## Table of transverse speed of sound, Young's modulus and Poisson's ratio for crystals of space group C2/m

Here we list transverse speed of sound, Young's modulus and Poisson's ratio for 10 crystals of space group C2/m. The calculations used PET-MAD-S 1.6+D3(BJ) and were run in UPET.

```
crystal     transverse speed of sound (km/s)  Young's modulus (GPa)  Poisson's ratio
Rb4PdPtC4                                1.9                  44.33             0.32
ZrHfMo4O16                               2.4                  64.22             0.15
ZrHfSn2S8                                2.5                  69.32             0.24
RbK5F6                                   2.7                  51.38             0.26
CaNb2O6                                  3.3                 125.27             0.29
ScInN2                                   4.4                 310.50             0.24
Y2Sc2InN5                                4.5                 289.44             0.21
Sc4GaN5                                  5.5                 360.15             0.21
Y2Sc5N7                                  5.6                 353.48             0.17
YSc5N6                                   5.8                 375.74             0.17
```

In most cases, the transverse speed of sound is higher where the Young's modulus is higher. This is a tendency, not a rule. Compare ZrHfMo4O16 and RbK5F6. ZrHfMo4O16 has the higher Young's modulus, 64.22 GPa against 51.38 GPa. But its transverse speed of sound is lower, 2.4 km/s against 2.7 km/s. The highest Young's modulus belongs to YSc5N6 (375.74 GPa). The lowest Young's modulus belongs to Rb4PdPtC4 (44.33 GPa). The 5 crystals that contain nitrogen have a mean Young's modulus of 337.86 GPa. The others have a mean of 70.90 GPa.